### Calculated gap between filled and empty levels, outward shift of the neighbours, maximum shift of a host atom and defect formation energy of point defects in crystals that contain aluminium

This report covers 10 point defects in crystals that contain aluminium. Their gap between filled and empty levels, outward shift of the neighbours, maximum shift of a host atom and defect formation energy were obtained from PBEsol calculations carried out in the unnamed plane-wave code and are given in the following table.

| crystal | crystal structure | defect | gap between filled and empty levels (eV) | mean outward shift of neighbours (Å) | max. shift of a host atom (Å) | defect formation energy (eV) |
|---|---|---|---|---|---|---|
| Al2In3P5 | Imm2 | Al vacancy, cell of 29 atoms | 0.00 | -0.2 | 0.39 | 4.85 |
| AlBSbAs | P1 | As-on-Sb antisite (next to 2 Al and 2 B), cell of 48 atoms | 0.13 | -0.1 | 0.17 | -0.57 |
| AlGa3In4N8 | Cm | N vacancy (site 2 of 8), cell of 31 atoms | 0.00 | -0.1 | 0.24 | 1.27 |
| Al2Ga2GeO8 | C2/m | O vacancy (next to 1 Al and 2 Ga), cell of 38 atoms | 3.25 | -0.1 | 0.25 | 3.99 |
| YAlO3 | Imma | O vacancy (5-fold site), cell of 39 atoms | 1.72 | 0.0 | 0.04 | 6.56 |
| AlGa4As4P | Cm | Al-on-Ga antisite (site 2 of 4), cell of 30 atoms | 1.04 | 0.0 | 0.01 | -0.25 |
| AlP | zinc blende | P-on-Al antisite, cell of 54 atoms | 0.00 | 0.0 | 0.01 | 1.69 |
| GaAlN2 | Cm | Ga-on-Al antisite (site 2 of 3), cell of 36 atoms | 2.82 | 0.0 | 0.05 | 1.78 |
| Al2GaAs2P | P3m1 | As-on-Al antisite (next to 3 As and 1 P), cell of 24 atoms | 0.00 | 0.1 | 0.12 | 2.27 |
| Al4SnO8 | C2/m | Al vacancy (4-fold site), cell of 25 atoms | 0.00 | 0.2 | 0.27 | 12.40 |

The 3 crystals that contain oxygen have a mean gap between filled and empty levels of 1.66 eV, compared with 0.57 eV for the others. The values of maximum shift of a host atom and gap between filled and empty levels do not appear to be related in any systematic way here.